## Crystals that contain magnesium: mean nearest-neighbour distance and density

I calculated the mean nearest-neighbour distance and density for 8 crystals that contain magnesium with HSE12, using the unnamed code, and list the results below. The mean atomic mass is not a calculated result but follows directly from the formula.

```
crystal   structure  mean nearest-neighbour distance (Å)  mean atomic mass (u)  density (g/cm³)
MgTe      rock salt                               2.9628                    76            4.849
Mg6Te5Se       C2/m                               2.8550                    72            4.763
Mg3Te2Se       Immm                               2.8256                    68            4.670
Mg6TeSe5       C2/m                               2.7027                    56            4.341
MgSe      rock salt                               2.7301                    52            4.214
Mg2TaO3       P-3m1                               2.0875                    46            8.010
Mg2NbO3       P-3m1                               2.0856                    32            5.492
Mg2VO3         C2/m                               2.0886                    25            4.322
```

Of all entries, MgTe shows the largest mean nearest-neighbour distance (2.9628 Å) and Mg2NbO3 the smallest (2.0856 Å). Crystals with a larger mean nearest-neighbour distance mostly have a higher mean atomic mass as well.

The tendency does not hold for MgSe and Mg6TeSe5. Although MgSe has the larger mean nearest-neighbour distance, 2.7301 Å compared with 2.7027 Å, its mean atomic mass of 52 u is lower than the 56 u of Mg6TeSe5. Mg2TaO3 and Mg2VO3 have nearly the same mean nearest-neighbour distance (2.0875 Å and 2.0886 Å) but clearly different mean atomic mass (46 u and 25 u).